The values of Fermi velocity and minimum optical phonon frequency shown here for 10 crystals of space group P4/mmm that contain ruthenium were obtained from calculations with r2SCAN, run in VASP.

| crystal | mean Fermi velocity (×10⁵ m/s) | min. optical phonon at Γ (cm⁻¹) |
|---|---|---|
| RuW | 6.18 | 142 |
| Al2CuRu | 6.97 | 146 |
| CuRu | 3.89 | 155 |
| IrRu | 7.19 | 151 |
| PtRu | 4.88 | 157 |
| TaCo2Ru | 3.43 | 143 |
| IrRuSi2 | 3.81 | 97 |
| NiRuGe2 | 4.56 | 99 |
| TiRu2Mo | 4.59 | 132 |
| MgRu | 3.69 | 203 |

In this table, minimum optical phonon frequency and Fermi velocity show no clear relation to each other. RuW and TaCo2Ru have nearly the same minimum optical phonon frequency (142 cm⁻¹ and 143 cm⁻¹), yet their Fermi velocities differ clearly: 6.18 ×10⁵ m/s and 3.43 ×10⁵ m/s. The highest Fermi velocity in the table belongs to IrRu (7.19 ×10⁵ m/s), the lowest to TaCo2Ru (3.43 ×10⁵ m/s).